The table lists surface energy and density of states near the Fermi level for 10 films with (110) faces. All values are calculated with PBEsol in GPAW with local orbitals.

```
crystal	crystal structure	film	surface energy (J/m²)	DOS within 0.2 eV of the Fermi level (states/eV per atom)
CdSnSe2(110)	P4/mmm	5.8 Å	0.343	0.246
AgSe(110)	zinc blende	12.4 Å	0.355	0.906
CdAgSb(110)	half-Heusler	4.6 Å	0.658	0.196
Li2AgPb(110)	F-43m	4.7 Å	0.718	0.440
AlGaAu(110)	P4mm	6.5 Å	0.969	0.359
TiNbCN(110)	P4/mmm	4.3 Å	1.817	0.388
AlCoCu(110)	half-Heusler	5.8 Å	1.827	1.233
MnZn(110)	CsCl type	8.3 Å	1.924	0.914
Ti4CuAg(110)	P4/mmm	6.2 Å	2.213	1.755
MnGaCo2(110)	Heusler	4.0 Å	2.632	1.249
```

Of all entries, Ti4CuAg(110) has the highest density of states near the Fermi level and CdAgSb(110) the lowest density of states near the Fermi level, with 1.755 states/eV per atom and 0.196 states/eV per atom. Density of states near the Fermi level and surface energy tend to rise together in this table. For AgSe(110) the density of states near the Fermi level is higher than for AlGaAu(110) (0.906 states/eV per atom, 0.359 states/eV per atom), but the surface energy is lower (0.355 J/m², 0.969 J/m²). AgSe(110) and MnZn(110) have nearly the same density of states near the Fermi level (0.906 states/eV per atom, 0.914 states/eV per atom) but clearly different surface energy (0.355 J/m², 1.924 J/m²).